# Table of effective electron mass and mean nearest-neighbour distance for crystals of space group Cm that contain oxygen

The following effective electron mass and mean nearest-neighbour distance of 13 crystals of space group Cm that contain oxygen come from calculations I ran in VASP 6.6.1 with PBE.

```
crystal     electron mass (mₑ)  mean nearest-neighbour distance (Å)
MgSiO3                     0.4                                 1.75
Sc2HfSiO7                  2.2                                 1.83
Al2Ga2GeO8                 0.3                                 1.84
ScGa3O6                    0.3                                 1.90
Y2GeSnO7                   0.5                                 1.92
LuAlGaInO6                 0.3                                 1.94
YGa2InO6                   0.3                                 1.97
MgZn5O6                    0.2                                 2.00
MgZn4SnO6                  0.4                                 2.00
Sc3Zn2InO8                 0.3                                 2.05
ScInO3                     0.3                                 2.08
Lu4S5O                     0.5                                 2.49
Ba3SrI4O2                  0.6                                 2.90
```

The mean nearest-neighbour distance ranges from 1.75 Å for MgSiO3 to 2.90 Å for Ba3SrI4O2. Sorting by mean nearest-neighbour distance does not bring the effective electron mass into any clear order. Although the mean nearest-neighbour distance of Sc2HfSiO7 (1.83 Å) is close to that of Al2Ga2GeO8 (1.84 Å), their values of effective electron mass, 2.2 mₑ and 0.3 mₑ, are well separated.